For 14 crystals that contain cadmium we list here the formation energy, maximum zone-centre phonon frequency without LO shift and volume per atom, which were obtained from calculations with MACE-MPA-0, carried out in MACE. Unlike the other columns, the mean atomic mass requires no calculation of this kind, since it is fixed by the formula alone.

| crystal | structure | formation energy (eV/atom) | max. phonon at Γ, no LO shift (cm⁻¹) | mean atomic mass (u) | volume per atom (Å³) |
|---|---|---|---|---|---|
| MnCd4Te5 | Imm2 | -0.4257 | 170.68 | 114.26 | 36.023 |
| CdHgSbCl | P3m1 | -0.2739 | 159.64 | 117.55 | 35.255 |
| CdPbSeS | P3m1 | -0.5056 | 265.56 | 107.66 | 32.669 |
| CdAu2GeSe4 | Amm2 | -0.1659 | 197.69 | 111.86 | 27.450 |
| InCdS2Cl | P2/m | -0.5912 | 328.48 | 65.36 | 25.130 |
| Zr2Cd | I4/mmm | -0.1281 | 170.14 | 98.29 | 22.532 |
| LiCd2P2 | I4/mmm | -0.0805 | 294.35 | 58.74 | 20.735 |
| Ba3CdSn4O12 | Pmm2 | -2.0844 | 685.45 | 59.56 | 14.239 |
| TiCdAg2O4 | P-3m1 | -1.2983 | 549.50 | 55.00 | 13.988 |
| GaInCd4O6 | P2/m | -1.1743 | 419.57 | 60.85 | 13.586 |
| Zn3CdO4 | R3m | -1.4292 | 548.65 | 46.57 | 13.461 |
| Li2Nb2CdO7 | I4/mmm | -2.2998 | 745.93 | 35.34 | 12.327 |
| Ga2CdO4 | spinel | -1.7937 | 669.92 | 45.12 | 11.872 |
| ZnCdGe4O10 | Amm2 | -1.6126 | 752.04 | 39.27 | 11.808 |

- The maximum zone-centre phonon frequency without LO shift broadly moves against the mean atomic mass, so that crystals whose mean atomic mass is higher tend to have a maximum zone-centre phonon frequency without LO shift that is lower.
- Compare Ba3CdSn4O12 and Zn3CdO4. Although the mean atomic mass of Ba3CdSn4O12 is higher (59.56 u against 46.57 u), its maximum zone-centre phonon frequency without LO shift (685.45 cm⁻¹) is higher than the 548.65 cm⁻¹ of Zn3CdO4.
- Grouping the crystals shows a mean maximum zone-centre phonon frequency without LO shift of 624.44 cm⁻¹ for the 7 that contain oxygen, set against 226.65 cm⁻¹ for all the others.